The following table gives band gaps for 7 crystals of space group C222. The values were obtained with optB88-vdW, as implemented in VASP. Structural relaxation was done separately, with PBE, before these calculations. Mean atomic masses are obtained from the chemical formula, not from the calculations.

| crystal | band gap (eV) | mean atomic mass (u) |
|---|---|---|
| TaNb2Si6 | 0.0 | 59.47 |
| Ti2GeO6 | 3.6 | 29.37 |
| TaW2Si6 | 0.0 | 79.68 |
| Zr2GeO6 | 4.3 | 39.01 |
| TaMo2Si6 | 0.0 | 60.15 |
| Hf2GeO6 | 4.1 | 58.40 |
| GePb2O6 | 0.7 | 64.78 |

The band gap neither rises nor falls consistently down the group in the series Ti2GeO6 3.6 eV, Zr2GeO6 4.3 eV, Hf2GeO6 4.1 eV. In general, the band gap is smaller where the mean atomic mass is higher. GePb2O6 does not follow this tendency: its mean atomic mass is higher than that of TaNb2Si6 (64.78 u compared with 59.47 u), yet its band gap is larger (0.7 eV compared with 0.0 eV).